Lattice parameter a and density of crystals of space group I-43m: calculated values

The table below lists the lattice parameter a and density of 7 crystals of space group I-43m, as they were calculated with PET-OMat-S in UPET 0.3.1. Unlike the other columns, the mean atomic mass was not calculated but taken from the chemical formula.

| crystal | mean atomic mass (u) | a (Å) | density (g/cm³) |
|---|---|---|---|
| TaTl3Se4 | 139 | 8.0745 | 7.0 |
| GaIn3P4 | 67 | 6.8898 | 5.5 |
| Zn8Cu5 | 65 | 8.8667 | 8.0 |
| Mn | 55 | 8.6484 | 8.2 |
| Na3TaS4 | 47 | 7.2167 | 3.3 |
| Na3NbS4 | 36 | 7.2096 | 2.6 |
| Si | 28 | 10.1051 | 2.1 |

Of all the crystals listed, Mn had the highest density and Si the lowest. Where the mean atomic mass was higher, the density was mostly higher too.

An exception was found in TaTl3Se4 and Mn. Although the mean atomic mass was higher for TaTl3Se4 (139 u) than for Mn (55 u), the density of TaTl3Se4 was lower: 7.0 g/cm³ against 8.2 g/cm³. TaTl3Se4 was the less dense of the two even though its atoms were heavier. The reason was the room they took up: the volume per atom was 32.903 Å³, against 11.153 Å³ for Mn, and density is the mean atomic mass divided by the volume per atom.